# Crystals that contain sulfur compared by minimum optical phonon frequency and band gap

Listed below are 11 crystals that contain sulfur, each with its minimum optical phonon frequency and band gap, all calculated with AM05 as implemented in SIESTA.

\begin{tabular}{lrrr}
\hline
crystal & structure & min. optical phonon at Γ (cm⁻¹) & band gap (eV) \\
\hline
LiAl5S8 & F-43m & 121 & 2.107 \\
Al5AuS8 & F-43m & 69 & 1.034 \\
CdZnS2 & P3m1 & 59 & 1.574 \\
CdSO4 & Pmn2\_1 & 59 & 3.020 \\
ZrHfTiSiS8 & I-4 & 58 & 0.483 \\
Li2CS3 & P6\_3/mcm & 52 & 0.000 \\
Pb3SeS2 & P-3m1 & 49 & 0.422 \\
Zn2CdHgS4 & Cm & 25 & 1.025 \\
VSnS4 & Cmmm & -71 & 0.000 \\
Ge2SeS & R-3m & -81 & 0.000 \\
Sn5Te4S & I4/mmm & -89 & 0.000 \\
\hline
\end{tabular}

Crystals with a larger band gap tend, on the whole, to have a higher minimum optical phonon frequency as well. One departure concerns Zn2CdHgS4 and Li2CS3. With a band gap of 1.025 eV, Zn2CdHgS4 exceeds Li2CS3 (0.000 eV), while its minimum optical phonon frequency, at 25 cm⁻¹, is lower than that of Li2CS3, at 52 cm⁻¹. The minimum optical phonon frequency ranges from -89 cm⁻¹ for Sn5Te4S to 121 cm⁻¹ for LiAl5S8. The table follows the common practice of reporting imaginary phonon frequencies as negative values. A structure with one or more of these is not stable in the form considered.